Computed layer spacing, mean nearest-neighbour distance and ionisation energy for a set of sheets that contain zirconium

The table below lists the layer spacing, mean nearest-neighbour distance and ionisation energy of 7 sheets that contain zirconium, calculated with optB88-vdW in CP2K 2026.2.

| crystal | form | layer spacing (Å) | mean nearest-neighbour distance (Å) | ionisation energy (eV) |
|---|---|---|---|---|
| Zr2HfTiSe8 | 2 layers | 6.22 | 2.6443 | 5.65 |
| ZrSnS4 | 2 layers | 5.84 | 2.5788 | 6.81 |
| ZrS2 | turned 180°, S over S | 6.35 | 2.5774 | 6.84 |
| ZrHfS4 | 2 layers | 5.83 | 2.5545 | 6.80 |
| Zr2PtSnS8 | 2 layers | 5.75 | 2.4800 | 6.60 |
| ZrIN | 2 layers | 10.59 | 2.4718 | 5.45 |
| ZrNCl | 2 layers | 9.22 | 2.3525 | 6.94 |

Of all entries, ZrNCl has the highest ionisation energy and ZrIN the lowest ionisation energy, at 6.94 eV and 5.45 eV respectively. Taken across the table, ionisation energy and mean nearest-neighbour distance vary without any evident pattern between them. Of the crystals in the table, 4 contain sulfur. Their ionisation energy averages 6.76 eV, against 6.01 eV for the others.